**Computed maximum gap near the Fermi level and substitution energy for selected point defects in crystals that contain arsenic**

Using GPAW 26.7.0 with PBE, the maximum gap near the Fermi level and substitution energy were calculated for each of 11 point defects in crystals that contain arsenic, and the table records the results.

```
crystal      crystal structure                                                                defect  max. gap near the Fermi level (eV)  substitution energy (eV)
LiBeAs                  P4/nmm                                            Sn-doped, cell of 24 atoms                               0.474                     1.829
Al2GaAs2P                 P3m1                                            Ge-doped, cell of 24 atoms                               0.935                     1.775
Al3SbAs2                  P3m1                                            Sn-doped, cell of 24 atoms                               0.465                     1.888
AlInAs2                    R3m  Zn-doped, −1.2% biaxial strain in the (0001) plane, cell of 28 atoms                               0.457                     0.373
Cu6As2P3Br3                 R3                                            Pb-doped, cell of 28 atoms                               0.503                    −0.080
AlGaSbAs                   R3m                                            Ge-doped, cell of 28 atoms                               0.256                     1.333
Al3Ga2InAs6                 Cm                                             C-doped, cell of 24 atoms                               0.464                     2.837
Al5GaAs6                    Cm                                            Ge-doped, cell of 36 atoms                               0.930                     1.688
Ga3AlAs4                  P3m1                                            Si-doped, cell of 32 atoms                               0.261                     1.542
AlGa2As3                 I-4m2                                            Zn-doped, cell of 30 atoms                               0.673                     0.819
KMgAs                     Pmmn     Ag-doped, −3% biaxial strain in the (100) plane, cell of 24 atoms                               1.099                     1.706
```

The highest substitution energy in the table belonged to C-doped Al3Ga2InAs6, at 2.837 eV, while Pb-doped Cu6As2P3Br3 had the lowest substitution energy, at −0.080 eV. The maximum gap near the Fermi level did not follow the substitution energy in any clear way here.

The defects carried no charge. Their energies assumed that atoms were exchanged with the pure elements.